### Minimum direct gaps calculated for crystals that contain caesium

The minimum direct gaps of 12 crystals that contain caesium, calculated at the HSE06@PBE level with GPAW 26.7.0, are listed in the table. The crystal structures were not relaxed in these calculations but taken from a prior relaxation with PBEsol. The mean atomic mass column is determined by the formula of each crystal, not by the calculations.

| crystal | structure | minimum direct gap (eV) | mean atomic mass (u) |
|---|---|---|---|
| Cs2SeI3Br3 | R3m | 2.1 | 107.24 |
| Cs4ZnCl6 | Im-3m | 5.4 | 73.61 |
| CsKSe | half-Heusler | 3.2 | 83.66 |
| CsSrBr3 | cubic perovskite | 5.6 | 92.05 |
| Cs2PdBr4 | P4/mmm | 2.9 | 98.84 |
| CsRbCa2I6 | P4/mmm | 4.8 | 105.99 |
| CsRbClF | P4/mmm | 6.3 | 68.21 |
| Cs2HfCl6 | Fm-3m | 5.7 | 73.00 |
| CsKIBr | P4mm | 5.0 | 94.70 |
| CsP4F13 | I-4 | 6.3 | 27.99 |
| Cs2NaInCl6 | Fm-3m | 4.6 | 61.63 |
| CsAu3Se2 | P-3m1 | 2.5 | 146.96 |

The 3 crystals that contain selenium show a mean minimum direct gap of 2.6 eV, compared with 5.2 eV for the remaining ones. Crystals with a larger minimum direct gap tend to show a lower mean atomic mass.

One counterexample is found in CsSrBr3, whose minimum direct gap is larger than that of Cs2NaInCl6 (5.6 eV against 4.6 eV) while its mean atomic mass is higher (92.05 u against 61.63 u). A similar exception is presented by CsRbCa2I6 and CsKSe. For CsRbCa2I6, a larger minimum direct gap was calculated (4.8 eV, compared with 3.2 eV for CsKSe), but the mean atomic mass obtained for CsRbCa2I6 (105.99 u) is higher than that of CsKSe, which amounts to 83.66 u.